Crystals that contain rhodium and their calculated electron–phonon coupling constant, c-axis phonon-limited resistivity at 300 K, c-axis Drude plasma energy and product of resistivity and mean free path

This table gives the electron–phonon coupling constant, c-axis phonon-limited resistivity at 300 K, c-axis Drude plasma energy and product of resistivity and mean free path of 9 crystals that contain rhodium, as obtained from r2SCAN calculations carried out in the unnamed plane-wave code.

| crystal | structure | electron–phonon coupling λ | c-axis phonon-limited resistivity at 300 K (μΩ cm) | c-axis Drude plasma energy (eV) | resistivity × mean free path (×10⁻¹⁶ Ω m²) |
|---|---|---|---|---|---|
| RhIr | R-3m | 0.4 | 5.89 | 9.7 | 3.662 |
| Pt3Rh | P4/mmm | 0.6 | 13.86 | 7.0 | 3.960 |
| RhW | P4/mmm | 0.3 | 7.21 | 6.8 | 7.830 |
| PtRh | P4/nmm | 0.4 | 10.11 | 6.7 | 4.591 |
| Rh2WMo | P4/mmm | 0.4 | 7.82 | 6.6 | 7.641 |
| CuRh2 | I4/mmm | 0.5 | 14.16 | 6.3 | 5.303 |
| LaRh2Ge2 | I4/mmm | 0.3 | 12.95 | 5.3 | 16.648 |
| NbCo2Rh | P4/mmm | 0.2 | 9.84 | 4.9 | 10.137 |
| SrRhGe3 | I4mm | 0.4 | 23.09 | 4.7 | 18.870 |

Looking down the table, one sees that the c-axis Drude plasma energy mostly runs opposite to the product of resistivity and mean free path: crystals with a larger product of resistivity and mean free path usually have a lower c-axis Drude plasma energy. RhW is an exception to this trend: its product of resistivity and mean free path is larger than that of CuRh2 (7.830 ×10⁻¹⁶ Ω m² against 5.303 ×10⁻¹⁶ Ω m²), yet its c-axis Drude plasma energy is higher (6.8 eV against 6.3 eV). Among the crystals in the table, SrRhGe3 has the largest product of resistivity and mean free path (18.870 ×10⁻¹⁶ Ω m²) and RhIr has the smallest product of resistivity and mean free path (3.662 ×10⁻¹⁶ Ω m²).